### Crystals of space group Pmm2: mean nearest-neighbour distance, Fermi velocity and density of states near the Fermi level

For 8 crystals of space group Pmm2, the mean nearest-neighbour distance, Fermi velocity and density of states near the Fermi level were calculated with RPBE in SIESTA and are given below. No calculation is involved in the mean atomic mass. It is fixed by the formula.

| crystal | mean nearest-neighbour distance (Å) | mean atomic mass (u) | mean Fermi velocity (×10⁵ m/s) | DOS within 0.2 eV of the Fermi level (states/eV per atom) |
|---|---|---|---|---|
| AlInSbN | 2.229 | 69.39 | 7.1 | 0.3 |
| AlWN2 | 2.144 | 59.71 | 5.2 | 0.2 |
| NbMoN2 | 2.220 | 54.22 | 4.3 | 0.4 |
| TiCu2W | 2.684 | 89.70 | 3.7 | 0.8 |
| TiNbCu2 | 2.732 | 66.97 | 3.7 | 0.8 |
| TiTaCu2 | 2.752 | 88.98 | 3.5 | 0.7 |
| CrMoN2 | 2.111 | 43.99 | 3.2 | 0.7 |
| TiVCu2 | 2.622 | 56.48 | 3.1 | 0.8 |

Crystals with a higher density of states near the Fermi level tend to have a lower Fermi velocity. The trend does not hold for TiCu2W compared with CrMoN2. With a density of states near the Fermi level of 0.8 states/eV per atom against 0.7 states/eV per atom, TiCu2W still has the higher Fermi velocity, 3.7 ×10⁵ m/s against 3.2 ×10⁵ m/s.